The band gaps were calculated for 14 crystals of space group Fm-3m that contain chlorine. The method is HSE06. The program is VASP. Relaxation of the structures was done earlier, with PBEsol. Note on the mean atomic mass: it is taken from the formula. It was not calculated.

```
crystal	band gap (eV)	mean atomic mass (u)
Cs2IrCl6	0.00	75
Cs2PbCl6	2.55	76
Rb2CuBiCl6	2.00	66
Cs2PtCl6	3.43	75
Cs2VPbCl6	3.23	74
Cs2TiCl6	3.58	58
Cs2AgBiCl6	2.72	80
Cs2NaAlCl6	5.59	53
Cs2GeCl6	3.57	61
Cs2NaSbCl6	3.89	62
Cs2ZrCl6	5.07	63
Cs2AlInCl6	3.44	62
Rb2ScTlCl6	4.40	63
Cs2GePbCl6	1.92	76
```

The band gap is largest for Cs2NaAlCl6 (5.59 eV) and smallest for Cs2IrCl6 (0.00 eV). The band gap and the mean atomic mass tend to move in opposite directions. A larger band gap mostly goes with a lower mean atomic mass. Compare Cs2AgBiCl6 and Cs2IrCl6. Cs2AgBiCl6 has a larger band gap, 2.72 eV against 0.00 eV. Yet its mean atomic mass is higher, 80 u against 75 u. The trend likewise fails for Cs2ZrCl6 and Cs2GeCl6. With 5.07 eV, Cs2ZrCl6 has a larger band gap than Cs2GeCl6 at 3.57 eV. But Cs2ZrCl6 has a higher mean atomic mass: 63 u against 61 u.